**Crystals of space group C222 that contain antimony: mean nearest-neighbour distance and lattice parameter c**

For 11 crystals of space group C222 that contain antimony, the mean nearest-neighbour distance and lattice parameter c were calculated with r2SCAN, using the unnamed plane-wave code, and are given in the following table. The column of mean atomic masses does not derive from the calculations. It follows from the composition given by the formula.

| crystal | mean nearest-neighbour distance (Å) | mean atomic mass (u) | c (Å) |
|---|---|---|---|
| AlIn3B2Sb6 | 2.5037 | 93.6 | 6.204 |
| In6SbAsP4 | 2.5973 | 84.1 | 6.048 |
| Ga8AuSb | 2.6292 | 87.7 | 5.847 |
| Al5InSb6 | 2.6871 | 81.7 | 6.238 |
| AlIn3Au2Sb6 | 2.7140 | 124.7 | 6.109 |
| AlIn3Tl2Sb6 | 2.7853 | 125.9 | 6.530 |
| GaAlSb2 | 2.8108 | 85.1 | 7.681 |
| AuSn2Sb2 | 2.8319 | 135.6 | 6.654 |
| In8AuSb | 2.8686 | 123.7 | 6.564 |
| GaInSb2 | 2.9028 | 107.0 | 8.065 |
| AuSn8Sb | 2.9337 | 126.8 | 6.748 |

The mean nearest-neighbour distance and the lattice parameter c tend to rise together across the table. The tendency does not hold for Ga8AuSb and AlIn3B2Sb6. With a mean nearest-neighbour distance of 2.6292 Å, Ga8AuSb exceeds AlIn3B2Sb6 (2.5037 Å), but the lattice parameter c of Ga8AuSb, 5.847 Å, is smaller than that of AlIn3B2Sb6, 6.204 Å. Of all crystals listed, GaInSb2 has the largest lattice parameter c (8.065 Å) and Ga8AuSb the smallest (5.847 Å). Of the crystals listed, 3 contain gallium. Their mean lattice parameter c is 7.198 Å, while that of the others is 6.387 Å.